The table below lists the formation energy and minimum direct gap of 11 crystals of space group Cm, all calculated with PBE in GPAW.

```
crystal      formation energy (eV/atom)  minimum direct gap (eV)
B5AsP2N2                         −0.210                     0.23
CdSiGe2S5                        −0.278                     0.92
Zn2HgPbTe4                       −0.301                     1.20
Al2SbP                           −0.356                     0.94
Pb3TeSeS                         −0.471                     0.55
Mg2Hg2Te3Se                      −0.584                     0.34
Mg3Cd5Te8                        −0.616                     1.13
Tl6BiSbO6                        −0.770                     1.50
HfIn2GeO7                        −2.032                     2.40
Sc2GaInO6                        −2.520                     3.34
Sc2HfSiO7                        −3.237                     4.57
```

The minimum direct gap ranges from 0.23 eV for B5AsP2N2 up to 4.57 eV for Sc2HfSiO7. In most cases a higher formation energy goes with a smaller minimum direct gap. One exception concerns Zn2HgPbTe4 and Mg2Hg2Te3Se. The formation energy is higher for Zn2HgPbTe4 (−0.301 eV/atom) than for Mg2Hg2Te3Se (−0.584 eV/atom), while the minimum direct gap of Zn2HgPbTe4, at 1.20 eV, is larger than that of Mg2Hg2Te3Se, at 0.34 eV. The 4 crystals that contain oxygen have a mean minimum direct gap of 2.95 eV, whereas the others have a mean of 0.76 eV.